# Gap between filled and empty levels and maximum atomic spin moment computed for point defects in crystals that contain zirconium

For 11 point defects in crystals that contain zirconium, the table gives the gap between filled and empty levels and maximum atomic spin moment as calculated in VASP 6.6.1 at the LAK level. Structure relaxation was done separately, with PBE, before these runs.

\begin{tabular}{lrrrr}
\hline
crystal & crystal structure & defect & gap between filled and empty levels (eV) & max. spin moment of an atom (μB) \\
\hline
ZrO2 & I4\_1/amd & Zr vacancy, cell of 29 atoms & 1.094 & 0.631 \\
Zr3GeO8 & I-42m & 16.7\% V & 1.058 & 0.986 \\
ZrHfSi2O8 & I-4m2 & 25\% B & 0.177 & 0.209 \\
Zr3Ge3N8 & R3 & C-doped, cell of 28 atoms & 1.593 & 0.453 \\
BaZrO3 & cubic perovskite & 25\% Fe & 0.000 & 3.719 \\
Zr3HfO8 & Amm2 & Nb-doped, cell of 24 atoms & 0.538 & 0.776 \\
ZrHf3O8 & I-42m & Li interstitial, cell of 25 atoms & 0.651 & 0.701 \\
ZrTiO4 & P2\_1 & Nb-doped, cell of 24 atoms & 0.000 & 0.356 \\
ZrHfO4 & P-4m2 & N-doped, cell of 24 atoms & 1.102 & 0.512 \\
Zr2HfTiO8 & I-42m & Nb-doped, cell of 24 atoms & 0.294 & 0.710 \\
ZrP2O7 & Pa-3 & Cl-doped, cell of 40 atoms & 1.568 & 0.282 \\
\hline
\end{tabular}

The maximum atomic spin moment ranges from 0.209 μB for ZrHfSi2O8 with 25% B to 3.719 μB for BaZrO3 with 25% Fe. In this table the gap between filled and empty levels and the maximum atomic spin moment show no clear relation.